### Electron affinity, ionisation energy and minimum direct gap across films that contain sulfur

The values below are calculated with LDA in GPAW and cover the electron affinity, ionisation energy and minimum direct gap of 15 films that contain sulfur.

| crystal | crystal structure | film | electron affinity (eV) | ionisation energy (eV) | minimum direct gap (eV) |
|---|---|---|---|---|---|
| Na2S(110) | antifluorite | 6.8 Å | 2.74 | 4.718 | 2.2 |
| Sn2Pb3S5(001) | – | 15 Å, Sn at the surface | 4.27 | 4.733 | 0.5 |
| SrS(001) | rock salt | 11.8 Å | 2.50 | 4.740 | 2.2 |
| BiSb3Te4S2(010) | Cm | 4.2 Å | 3.87 | 4.898 | 1.1 |
| Fe3Se2S4(001) | – | 8 Å, Se at the surface | 4.68 | 4.974 | 0.3 |
| NaLuS2(11-20) | R-3m | 7.6 Å | 2.91 | 5.296 | 2.4 |
| PdPtSe2S2(010) | P2_1/c | 5.6 Å | 5.13 | 5.365 | 0.4 |
| LiAgS(100) | Cmcm | 9.0 Å | 3.36 | 5.405 | 2.1 |
| Cd2SeS(110) | P4/mmm | 5.5 Å | 4.90 | 5.429 | 1.5 |
| NaAg2SbS4(100) | I-42m | 15.2 Å | 4.79 | 5.593 | 0.9 |
| CdHgSeS(11-20) | R3m | 4.2 Å | 4.26 | 5.745 | 1.5 |
| HfSnS3(010) | Pnma | 7.4 Å | 4.63 | 6.083 | 1.6 |
| AgGaS2(110) | I-42d | 7.9 Å | 4.47 | 6.135 | 1.7 |
| Zn5Be15Te2S18(11-20) | – | 9 Å, Te at the surface | 3.93 | 6.151 | 2.5 |
| Mg2SeS(11-20) | R3m | 18.2 Å | 3.63 | 6.389 | 2.8 |

The electron affinity and the minimum direct gap run in opposite directions, with a larger electron affinity generally going with a smaller minimum direct gap. Compared with BiSb3Te4S2(010), AgGaS2(110) has a larger electron affinity (4.47 eV against 3.87 eV) but a larger minimum direct gap (1.7 eV against 1.1 eV), contrary to the trend. Although the electron affinity of Fe3Se2S4(001) (4.68 eV) is close to that of HfSnS3(010) (4.63 eV), the two differ clearly in minimum direct gap, with 0.3 eV and 1.6 eV.